Table of density, mean nearest-neighbour distance and formation energy for crystals that contain arsenic

In MACE, we ran MACE-MPA-0 calculations on 11 crystals that contain arsenic. The table holds the resulting density, mean nearest-neighbour distance and formation energy. You do not need a calculation for the mean atomic mass: it is determined by the formula alone.

| crystal | mean atomic mass (u) | density (g/cm³) | mean nearest-neighbour distance (Å) | formation energy (eV/atom) |
|---|---|---|---|---|
| AlGa2In2As5 (P1) | 77.1 | 4.94 | 2.52 | -0.32 |
| GaMoAs (I4mm) | 80.2 | 8.68 | 2.66 | -0.15 |
| AlGaIn2As3N (Pm) | 70.6 | 5.21 | 2.27 | -0.27 |
| FeAs (NiAs type) | 65.4 | 7.61 | 2.44 | -0.13 |
| Al3B3AsN5 (Cm) | 21.5 | 3.22 | 1.65 | -0.67 |
| AlGa7As8 (Pm) | 69.7 | 4.88 | 2.48 | -0.37 |
| GaB5As6 (Cm) | 47.8 | 5.20 | 2.11 | 0.05 |
| MgGeAsP (I2_12_12_1) | 50.7 | 3.54 | 2.43 | -0.29 |
| KFeNiAs2 (I-4m2) | 60.7 | 5.07 | 2.55 | -0.35 |
| MnCoAs (P-62m) | 62.9 | 7.93 | 2.40 | -0.27 |
| Al2AsP (Pmn2_1) | 40.0 | 3.02 | 2.40 | -0.56 |

The density and the formation energy tend to move together in this table, although not every pair of crystals follows the pattern. Not every pair fits. Take MnCoAs (density 7.93 g/cm³, formation energy -0.27 eV/atom) and GaB5As6 (density 5.20 g/cm³, formation energy 0.05 eV/atom): MnCoAs has the higher density, yet its formation energy is lower. The tendency is broken once more by KFeNiAs2 and MgGeAsP. Although the density of KFeNiAs2 is higher (5.07 g/cm³ against 3.54 g/cm³), the formation energy of KFeNiAs2 is lower, with -0.35 eV/atom against -0.29 eV/atom. Averaged over the 5 crystals that contain aluminium, the density comes to 4.25 g/cm³. The other crystals average 6.34 g/cm³.